Results for crystals of space group P3m1 that contain germanium: density and lattice parameter a

This table holds calculated values of the density and lattice parameter a for 7 crystals of space group P3m1 that contain germanium, obtained with r2SCAN+rVV10+SOC in the unnamed code. The formula fixes the mean atomic mass, so this column does not depend on the calculations.

```
crystal      density (g/cm³)  mean atomic mass (u)   a (Å)
Si2Ge3Sn3               5.01                 78.77  4.1856
InGe2SbS5               4.52                 60.24  3.7959
Si3Ge                   3.16                 39.22  3.8594
InGe2BiS5               5.18                 69.93  3.8317
Si6GeSn                 3.41                 44.98  3.9358
In2GeSb2Te7             6.43                119.92  4.2681
GeBi2Sb2Te7             6.93                135.61  4.3165
```

The lattice parameter a and the mean atomic mass largely go together: a larger lattice parameter a usually comes with a higher mean atomic mass. The tendency does not hold for Si3Ge and InGe2SbS5. With 3.8594 Å against 3.7959 Å, Si3Ge has the larger lattice parameter a, yet its mean atomic mass is lower: 39.22 u against 60.24 u. The same happens for Si6GeSn and InGe2BiS5. Here Si6GeSn has the larger lattice parameter a of the two, 3.9358 Å against 3.8317 Å for InGe2BiS5, and yet its mean atomic mass is lower, at 44.98 u compared with 69.93 u. The lattice parameter a ranges from 3.7959 Å for InGe2SbS5 to 4.3165 Å for GeBi2Sb2Te7.

Not every crystal here is known to exist outside of calculations, and this kind of calculation cannot settle whether it can be made.